The following table gives calculated values of band gap, ionisation energy and electron affinity for 15 single layers that contain phosphorus. All values were obtained with HSE06 in VASP 6.6.1. These calculations start from structures that had already been relaxed with PBEsol.

```
crystal    band gap (eV)  ionisation energy (eV)  electron affinity (eV)
CdPO3                3.2                    8.72                   5.470
PbP                  1.1                    5.62                   4.491
CrPS4                2.2                    6.59                   4.430
CoPS4                2.2                    6.53                   4.363
Sr2SbPSe6            2.6                    6.68                   4.048
Sb2PICl2             1.5                    5.40                   3.867
AlPS4                3.2                    6.90                   3.667
Bi2PICl2             1.9                    5.56                   3.657
SiP                  2.5                    6.14                   3.603
Al4P3N               2.1                    5.73                   3.584
Si3As2P              2.2                    5.76                   3.553
AlBP2                2.3                    5.67                   3.320
Al4PN3               2.6                    5.42                   2.809
AlP                  3.2                    5.85                   2.619
P2O3                 5.4                    7.20                   1.790
```

In general, the ionisation energy increases with the band gap, although the correspondence is not strict. One departure concerns Al4PN3 and CrPS4. With a band gap of 2.6 eV, Al4PN3 exceeds CrPS4 (2.2 eV), while its ionisation energy, at 5.42 eV, is lower than that of CrPS4, at 6.59 eV. Within this set, the highest ionisation energy belongs to CdPO3 (8.72 eV), while the lowest ionisation energy is found for Sb2PICl2 (5.40 eV).